VASP calculations with PBE provided the density, band gap, formation energy and mean nearest-neighbour distance of the 12 crystals that contain scandium in the table.

| crystal | structure | density (g/cm³) | band gap (eV) | formation energy (eV/atom) | mean nearest-neighbour distance (Å) |
|---|---|---|---|---|---|
| ScNi5 | P6/mmm | 7.262 | 0.0 | -0.287 | 2.45 |
| LaSc3Si4Ge4 | C222 | 4.718 | 0.0 | -0.405 | 2.57 |
| ScHf3Al12 | P4mm | 5.432 | 0.0 | -0.407 | 2.84 |
| ScTi4TaGa8 | C2/m | 6.981 | 0.0 | -0.409 | 2.65 |
| Sc2CuGeN4 | P-6m2 | 4.671 | 0.0 | -0.478 | 2.03 |
| YScGaInN4 | Pmm2 | 6.316 | 1.6 | -0.773 | 2.23 |
| Sc2CdTe4 | I-4 | 4.440 | 1.4 | -0.792 | 2.82 |
| Sc2AlP3 | P-6m2 | 3.161 | 0.0 | -0.968 | 2.63 |
| Sc3GaN4 | I4/mmm | 4.828 | 0.6 | -1.382 | 2.22 |
| Sc6InN7 | R-3m | 4.873 | 0.3 | -1.583 | 2.27 |
| Sc7GaN8 | R-3m | 4.556 | 0.2 | -1.666 | 2.24 |
| La3ScO6 | R3 | 5.795 | 4.0 | -3.416 | 2.23 |

A higher formation energy tends to accompany a smaller band gap, though not in every case. YScGaInN4 and Sc7GaN8 are one exception. YScGaInN4 has the higher formation energy of the two, -0.773 eV/atom compared with -1.666 eV/atom, while its band gap, 1.6 eV, is larger than that of Sc7GaN8, 0.2 eV. Sc2CdTe4 and Sc6InN7 also run counter to the tendency. Although Sc2CdTe4 has the higher formation energy, at -0.792 eV/atom compared with -1.583 eV/atom, its band gap of 1.4 eV is larger than the 0.3 eV of Sc6InN7. The formation energy ranges from -3.416 eV/atom for La3ScO6 to -0.287 eV/atom for ScNi5. Whether each of these crystals can be prepared is not determined by such calculations. Some are known only as theoretical structures.